Calculated volume per atom, density and formation energy for crystals of space group Amm2

This entry holds the volume per atom, density and formation energy of 9 crystals of space group Amm2, as calculated with PET-OMAD-S+D3(BJ) in UPET 0.3.1. The mean atomic mass column comes from the formulas, not from the calculations.

```
crystal,volume per atom (Å³),density (g/cm³),formation energy (eV/atom),mean atomic mass (u)
AlGa3BiAs3,24.0,5.801,-0.15,84
Zn2Cu4SiGeSe8,20.4,5.698,-0.30,70
GaInAs2,24.6,5.652,-0.18,84
CsPbIBr2,41.6,5.003,-1.40,125
YSc2Al3N6,10.3,4.636,-1.58,29
Al8Sb6AsP,26.2,4.171,-0.11,66
Al2In2AsP3,22.7,4.119,-0.30,56
InB7N8,9.9,3.167,-0.84,19
AlB7N8,9.5,2.346,-1.17,13
```

The volume per atom is largest for CsPbIBr2, with 41.6 Å³, and smallest for AlB7N8, with 9.5 Å³. Crystals with a higher mean atomic mass tend to have a larger volume per atom as well, though not in every case. The tendency does not hold for AlGa3BiAs3 and Al8Sb6AsP. Although AlGa3BiAs3 has the higher mean atomic mass, 84 u compared with 66 u, its volume per atom of 24.0 Å³ is smaller than the 26.2 Å³ of Al8Sb6AsP. Taking the 3 crystals that contain nitrogen separately, their mean volume per atom comes to 9.9 Å³, while the others average 26.6 Å³.